The table covers 8 point defects in crystals that contain sulfur. Each row gives the defect formation energy, gap between filled and empty levels and maximum shift of a host atom as calculated with r2SCAN in VASP.

```json
[
  {"crystal": "Pb2SeS", "crystal structure": "P4/mmm", "defect": "S vacancy, cell of 31 atoms", "defect formation energy (eV)": 2.3, "gap between filled and empty levels (eV)": 0.3, "max. shift of a host atom (Å)": 0.379},
  {"crystal": "NaYbS2", "crystal structure": "R-3m", "defect": "Xe interstitial, cell of 29 atoms", "defect formation energy (eV)": 6.0, "gap between filled and empty levels (eV)": 2.4, "max. shift of a host atom (Å)": 2.202},
  {"crystal": "CdS", "crystal structure": "rock salt", "defect": "Cd interstitial, cell of 33 atoms", "defect formation energy (eV)": 4.2, "gap between filled and empty levels (eV)": 0.0, "max. shift of a host atom (Å)": 0.479},
  {"crystal": "Mg2Pb2Se3S", "crystal structure": "Cm", "defect": "Se-on-S antisite (next to 2 Mg and 4 Pb), cell of 32 atoms", "defect formation energy (eV)": 0.1, "gap between filled and empty levels (eV)": 1.1, "max. shift of a host atom (Å)": 0.111},
  {"crystal": "GaInSeS", "crystal structure": "–", "defect": "S vacancy, sheet, cell of 35 atoms", "defect formation energy (eV)": 2.4, "gap between filled and empty levels (eV)": 1.3, "max. shift of a host atom (Å)": 0.283},
  {"crystal": "Zn2CdSeS2", "crystal structure": "I-4m2", "defect": "Cu interstitial, cell of 31 atoms", "defect formation energy (eV)": 2.7, "gap between filled and empty levels (eV)": 0.0, "max. shift of a host atom (Å)": 0.093},
  {"crystal": "ZrSnSe2S2", "crystal structure": "Cc", "defect": "Se vacancy (next to 2 Sn and 1 Zr), cell of 23 atoms", "defect formation energy (eV)": 1.1, "gap between filled and empty levels (eV)": 0.1, "max. shift of a host atom (Å)": 0.394},
  {"crystal": "MgZn3Se2S2", "crystal structure": "P3m1", "defect": "S vacancy (next to 3 Mg and 1 Zn), cell of 31 atoms", "defect formation energy (eV)": 4.4, "gap between filled and empty levels (eV)": 1.9, "max. shift of a host atom (Å)": 0.623}
]
```

There is a tendency for the defect formation energy to be higher where the maximum shift of a host atom is larger. An exception to this is the Se vacancy in ZrSnSe2S2 compared with the Cu interstitial in Zn2CdSeS2. Its maximum shift of a host atom is larger (0.394 Å against 0.093 Å), and still its defect formation energy (1.1 eV) is lower than that of the Cu interstitial in Zn2CdSeS2 (2.7 eV). Of all entries, the Xe interstitial in NaYbS2 has the largest maximum shift of a host atom (2.202 Å), while the maximum shift of a host atom of the Cu interstitial in Zn2CdSeS2 is smallest (0.093 Å). The defects are neutral, and their energies are for atoms exchanged with the pure elements.